This table holds calculated density and volume per atom for 11 crystals that contain nitrogen. The method was SevenNet-0, and the program SevenNet. Unlike the other columns, the mean atomic mass was not calculated but derived from the formula.

```
crystal            mean atomic mass (u)  density (g/cm³)  volume per atom (Å³)
EuSnAsN (P3m1)                       90             6.39                23.378
TaNbN2 (P-62m)                       75            11.37                11.021
Zr6Hf4VAlN12 (C2)                    63             8.96                11.637
NbN (I4_1md)                         53             8.01                11.076
ZnSnN2 (R3m)                         53             6.27                14.054
Zr2NbN3 (I4/mmm)                     53             7.33                11.980
HfTi3N4 (Cmmm)                       47             7.71                10.175
InAlN2 (C2/m)                        42             6.42                10.986
Al3GaIn2N6 (P31m)                    39             5.12                12.541
NbHN (Pmn2_1)                        36             6.23                 9.584
YSc3AlN5 (R3m)                       32             4.62                11.536
```

- A higher mean atomic mass mostly goes together with a higher density in this table.
- An exception is found in EuSnAsN and NbN: the mean atomic mass of EuSnAsN is higher (90 u against 53 u), but its density of 6.39 g/cm³ is lower than the 8.01 g/cm³ of NbN.
- Although the atoms of EuSnAsN are heavier on average than those of NbN, EuSnAsN has the lower density. This follows from its volume per atom, 23.378 Å³, compared with 11.076 Å³ for NbN. Density is mean atomic mass over volume per atom, and here the difference in volume is the larger effect.